## Table of distance to the site's neighbours, substitution energy and density of states near the Fermi level for titanium-doped crystals

For each of 17 titanium-doped crystals, the table gives the distance to the site's neighbours, substitution energy and density of states near the Fermi level as calculated with PBE in VASP.

| crystal | crystal structure | defect | mean distance to neighbours (Å) | substitution energy (eV) | DOS within 0.4 eV of the Fermi level (states/eV per atom) |
|---|---|---|---|---|---|
| ZrHf2C3 | P-3m1 | Ti-doped, cell of 24 atoms | 2.287 | 0.5 | 0.15 |
| TaSiC2 | P3m1 | Ti-doped, +1.5% biaxial strain in the (0001) plane, cell of 32 atoms | 2.073 | -0.7 | 0.24 |
| NbW2CN2 | P3m1 | Ti-doped, cell of 24 atoms | 2.258 | -1.0 | 0.24 |
| ZrHfCN | P4/mmm | Ti-doped, cell of 32 atoms | 2.301 | 0.6 | 0.24 |
| HfTa2C3 | P-3m1 | Ti-doped, cell of 24 atoms | 2.252 | 0.3 | 0.30 |
| HfTaNbC3 | I4mm | Ti-doped, cell of 30 atoms | 2.241 | -0.7 | 0.31 |
| Zr2HfCN2 | P3m1 | Ti-doped, cell of 24 atoms | 2.266 | 0.5 | 0.31 |
| MgCu4Sn | F-43m | Ti-doped, cell of 24 atoms | 2.947 | 0.5 | 0.31 |
| TaNbCN | R3m | Ti-doped, cell of 28 atoms | 2.214 | -1.1 | 0.32 |
| Ta5NbC6 | P2/m | Ti-doped, cell of 24 atoms | 2.219 | -0.8 | 0.32 |
| TaNb2C3 | P-3m1 | Ti-doped, cell of 24 atoms | 2.217 | -0.8 | 0.35 |
| MoN | P6_3/mmc | Ti-doped, cell of 32 atoms | 2.137 | -3.0 | 0.38 |
| HfV2MoO8 | Cmmm | Ti-doped, cell of 24 atoms | 1.995 | -2.0 | 0.41 |
| NaAg2 | cubic Laves | Ti-doped, cell of 24 atoms | 3.286 | 2.1 | 0.51 |
| ScTaMo4 | F-43m | Ti-doped, cell of 24 atoms | 3.146 | 0.2 | 0.64 |
| SrNbRu2Si2 | P4mm | Ti-doped, cell of 24 atoms | 2.810 | -1.1 | 0.71 |
| HfIr3 | Cu3Au type | Ti-doped, cell of 32 atoms | 2.759 | 0.4 | 0.72 |

There is a general tendency for a larger distance to the site's neighbours to be accompanied by a higher substitution energy. Compare Ti-doped SrNbRu2Si2 with Ti-doped HfTa2C3: the distance to the site's neighbours is 2.810 Å for Ti-doped SrNbRu2Si2 and 2.252 Å for Ti-doped HfTa2C3, so larger for Ti-doped SrNbRu2Si2, whereas the substitution energy of Ti-doped SrNbRu2Si2, -1.1 eV, is lower than that of Ti-doped HfTa2C3, 0.3 eV. For the 10 crystals that contain carbon, the distance to the site's neighbours averages 2.233 Å. The remaining entries average 2.726 Å. At 3.286 Å, the distance to the site's neighbours of Ti-doped NaAg2 is the largest in the table. The distance to the site's neighbours of Ti-doped HfV2MoO8, at 1.995 Å, is the smallest. Defect energies refer to neutral defects, with atoms exchanged with the pure elements.